The table below lists the outward shift of the neighbours, maximum shift of a host atom and maximum gap near the Fermi level of 9 point defects in crystals that contain selenium, calculated with PBEsol in the unnamed plane-wave code.

```
crystal      crystal structure                                               defect  mean outward shift of neighbours (Å)  max. shift of a host atom (Å)  max. gap near the Fermi level (eV)
Zn2SeS                    P3m1  Zn vacancy (next to 1 S and 3 Se), cell of 35 atoms                                  −0.2                          0.192                                 1.5
InBiSe3                      –           In-on-Bi antisite, sheet, cell of 35 atoms                                  −0.1                          0.143                                 1.1
Zn2Cd3Se2S3                R3m           S vacancy (next to 4 Cd), cell of 29 atoms                                  −0.4                          0.596                                 0.8
ZnCd5Hg2Se8                 Cm           Se vacancy (site 1 of 8), cell of 31 atoms                                  −0.1                          1.252                                 0.8
AlGaCu2Se4                 I-4           Cu vacancy (site 2 of 2), cell of 39 atoms                                  −0.1                          0.127                                 0.7
Cd2Hg2TeSe3                 Pm                         Te vacancy, cell of 31 atoms                                  −0.1                          0.881                                 0.6
MgPb5Se4S2                 P-1          Pb vacancy (next to 6 Se), cell of 35 atoms                                   0.1                          0.184                                 0.6
Zn3Hg2Se5                  R3m    Se-on-Hg antisite (site 2 of 2), cell of 30 atoms                                   0.0                          1.246                                 0.5
In5AgSe4S4               P-42m                   S-on-Se antisite, cell of 28 atoms                                   0.0                          0.063                                 0.2
```

Crystals with a larger maximum gap near the Fermi level mostly had a smaller outward shift of the neighbours, though not in every case. An exception to this was found in the In-on-Bi antisite in InBiSe3 compared with the S vacancy in Zn2Cd3Se2S3: 1.1 eV against 0.8 eV for the maximum gap near the Fermi level, which is larger for the In-on-Bi antisite in InBiSe3, but −0.1 Å against −0.4 Å for the outward shift of the neighbours, which is larger for the In-on-Bi antisite in InBiSe3.